Calculations with PBE in CP2K 2026.2 give the maximum atomic spin moments of 8 crystals that contain sulfur. The table collects the results. Each structure had first been relaxed with a different method, rVV10. One column differs in kind. The mean atomic mass follows from the formula and is not a calculated result.

```
crystal	max. spin moment of an atom (μB)	mean atomic mass (u)
CoSBr (Pmmn)	0.0	57
ReMoS4 (P-6m2)	0.5	68
VS2 (CdI2 type)	0.8	38
ReSn2S6 (P-3m1)	1.0	68
VWTe3S (P3m1)	1.3	108
HfVS4 (C2/m)	1.4	60
CrS2 (CdI2 type)	2.8	39
CrSBr (Pmmn)	3.3	55
```

The table gives no sign of a clear link between the mean atomic mass and the maximum atomic spin moment. The maximum atomic spin moment reaches its maximum for CrSBr and its minimum for CoSBr. The two values are 3.3 μB and 0.0 μB.